### Films with (010) faces and their minimum direct gap and ionisation energy

This table covers minimum direct gap and ionisation energy for 11 films with (010) faces. The numbers come from calculations. They were run in SIESTA 5.4.2 with PBE+D3(BJ). These calculations used fixed structures. They had been relaxed earlier with PBE.

| crystal | crystal structure | film | minimum direct gap (eV) | ionisation energy (eV) |
|---|---|---|---|---|
| Ga3AlAs4(010) | Cm | 4.1 Å | 1.9 | 5.221 |
| Al4SbAsP2(010) | Cm | 8.1 Å | 1.3 | 5.174 |
| GaInS3(010) | Cm | 3.8 Å | 2.5 | 5.937 |
| ZnSiN2(010) | Pna2_1 | 9.5 Å | 2.7 | 6.024 |
| GaAlSb2(010) | Pmc2_1 | 22.7 Å | 0.6 | 4.456 |
| CuAgS(010) | Cmcm | 3.4 Å | 1.6 | 5.243 |
| GaIn2Sb2As(010) | Cm | 4.5 Å | 1.6 | 4.834 |
| SiGeN2O(010) | Cm | 9.0 Å | 1.8 | 6.428 |
| Al2GaAsP2(010) | Imm2 | 11.8 Å | 1.7 | 5.203 |
| Ga2S3(010) | Cc | 6.6 Å | 2.1 | 5.958 |
| In5As2P3(010) | Cm | 8.6 Å | 1.2 | 4.990 |

SiGeN2O(010) has the highest ionisation energy in the table, at 6.428 eV. GaAlSb2(010) has the lowest, at 4.456 eV. The minimum direct gap tends to follow the ionisation energy. Crystals whose ionisation energy is higher mostly have a minimum direct gap that is larger. An exception is SiGeN2O(010) compared with GaInS3(010). Its ionisation energy is higher: 6.428 eV versus 5.937 eV. Its minimum direct gap is smaller: 1.8 eV versus 2.5 eV. Split the table into two groups. The 3 crystals that contain antimony have a mean ionisation energy of 4.821 eV. The rest average 5.626 eV.